# Crystals of space group P4_32_12: band gap and density

Calculations with PBE in the unnamed plane-wave code gave the band gap and density of 6 crystals of space group P4_32_12 shown in the table. Unlike the other columns, mean atomic mass does not come from the calculations but from the formula.

| crystal | mean atomic mass (u) | band gap (eV) | density (g/cm³) |
|---|---|---|---|
| Ge | 72.63 | 0.3 | 5.60 |
| GaP | 50.35 | 0.6 | 4.07 |
| BAs | 42.87 | 0.0 | 4.28 |
| SiO2 | 20.03 | 5.5 | 2.18 |
| CO2 | 14.67 | 6.6 | 3.12 |
| C | 12.01 | 5.0 | 3.54 |

The largest band gap in the table is that of CO2 (6.6 eV), the smallest that of BAs (0.0 eV). A larger band gap mostly goes with a lower density. Ge departs from the tendency relative to BAs: band gap 0.3 eV against 0.0 eV, density 5.60 g/cm³ against 4.28 g/cm³. Its density is thus higher although its band gap is larger.